Here we look at 10 crystals of space group P4/mmm that contain oxygen. For each one, PBE calculations in Quantum ESPRESSO 7.5 gave the density of states near the Fermi level, degree of spin polarisation near the Fermi level, net spin moment per atom and volume per atom shown in the table.

| crystal | DOS within 0.2 eV of the Fermi level (states/eV per atom) | degree of spin polarisation (%) | net moment per atom (μB) | volume per atom (Å³) |
|---|---|---|---|---|
| La2AlCoO6 | 0.3 | 73.17 | 0.024 | 11.2 |
| LiNiO2 | 0.7 | 6.68 | 0.041 | 8.0 |
| LiLaRu2O6 | 0.7 | 14.94 | 0.137 | 12.1 |
| La2TiVO6 | 0.5 | 25.22 | 0.165 | 12.2 |
| VPbSO2 | 0.3 | 85.18 | 0.205 | 15.0 |
| Ba2TaFeO6 | 0.2 | 61.78 | 0.434 | 13.8 |
| SrFeSiO2 | 0.5 | 21.29 | 0.511 | 15.1 |
| BaCo2Bi2O | 1.1 | 29.91 | 0.584 | 22.6 |
| Sr2Co2O5 | 0.6 | 87.54 | 0.591 | 12.5 |
| SrFeO2 | 0.5 | 70.07 | 0.802 | 13.5 |

The volume per atom ranges from 8.0 Å³ for LiNiO2 up to 22.6 Å³ for BaCo2Bi2O. Where the volume per atom is larger, the net spin moment per atom is usually larger too. An exception is VPbSO2: its volume per atom is larger than that of Sr2Co2O5 (15.0 Å³ against 12.5 Å³), yet its net spin moment per atom is smaller (0.205 μB against 0.591 μB).